### Calculated band gap, ionisation energy and electron affinity of films that contain oxygen

This section collects band gap, ionisation energy and electron affinity for 8 films that contain oxygen. All values are my own TM results from VASP 6.6.1. All structures used here had first been relaxed with HSE06.

| crystal | crystal structure | film | band gap (eV) | ionisation energy (eV) | electron affinity (eV) |
|---|---|---|---|---|---|
| ZnSiO3(11-20) | R-3 | 9.5 Å | 3.04 | 7.12 | 4.084 |
| SrTa2O6(10-11) | P-31m | 10.4 Å | 4.34 | 7.09 | 2.755 |
| Ga2O3(010) | Pbcn | 7.5 Å | 1.15 | 6.59 | 5.437 |
| HfO2(110) | P2_1/c | 3.6 Å | 3.91 | 6.57 | 2.659 |
| ScZrTaO6(100) | P4_2nm | 7.2 Å | 3.47 | 7.53 | 4.061 |
| CaSnO3(10-11) | R-3 | 18.2 Å | 1.82 | 5.03 | 3.206 |
| NbGaO4(001) | P2/c | 9.9 Å | 2.80 | 6.92 | 4.115 |
| GaBiTeO6(11-20) | P312 | 10.4 Å | 2.41 | 6.98 | 4.571 |

Of all entries, SrTa2O6(10-11) shows the largest band gap (4.34 eV) and Ga2O3(010) the smallest (1.15 eV). As a rule, a larger band gap goes with a smaller electron affinity here, with some exceptions. ZnSiO3(11-20) goes against this. Its band gap is larger than that of CaSnO3(10-11) (3.04 eV against 1.82 eV), yet its electron affinity is larger (4.084 eV against 3.206 eV). I find a mean band gap of 2.12 eV for the 3 crystals that contain gallium and of 3.32 eV for the remainder.